Using r2SCAN as implemented in VASP, we obtain the mean nearest-neighbour distance and density of 13 crystals of space group Amm2 that contain silicon, shown in the table.

<table>
<tr><th>crystal</th><th>mean nearest-neighbour distance (Å)</th><th>density (g/cm³)</th></tr>
<tr><td>BaLaAuSi3</td><td>2.70</td><td>6.33</td></tr>
<tr><td>Nb2SiN</td><td>2.28</td><td>6.71</td></tr>
<tr><td>Ni4Pt2Si3</td><td>2.32</td><td>10.48</td></tr>
<tr><td>NiPdSi</td><td>2.34</td><td>8.38</td></tr>
<tr><td>Si5Ge2Sn</td><td>2.40</td><td>3.75</td></tr>
<tr><td>SrLaAuSi3</td><td>2.68</td><td>6.09</td></tr>
<tr><td>Zr2TiMoSi8</td><td>2.52</td><td>4.95</td></tr>
<tr><td>CaLaAuSi3</td><td>2.64</td><td>5.78</td></tr>
<tr><td>WMoSi2Ge2</td><td>2.61</td><td>9.36</td></tr>
<tr><td>Si3Ge4Sn</td><td>2.43</td><td>4.45</td></tr>
<tr><td>VMoSi3Ge</td><td>2.58</td><td>6.25</td></tr>
<tr><td>V2Mo2Si5Ge3</td><td>2.58</td><td>6.60</td></tr>
<tr><td>Ti3VSi8</td><td>2.47</td><td>4.19</td></tr>
</table>

The highest density belongs to Ni4Pt2Si3, with 10.48 g/cm³. At the other end, the density of Si5Ge2Sn is lowest, with 3.75 g/cm³. The density and the mean nearest-neighbour distance show no clear relation in this table. In the series CaLaAuSi3 5.78 g/cm³, SrLaAuSi3 6.09 g/cm³, BaLaAuSi3 6.33 g/cm³, where only one element moves down its group, the density rises at every step.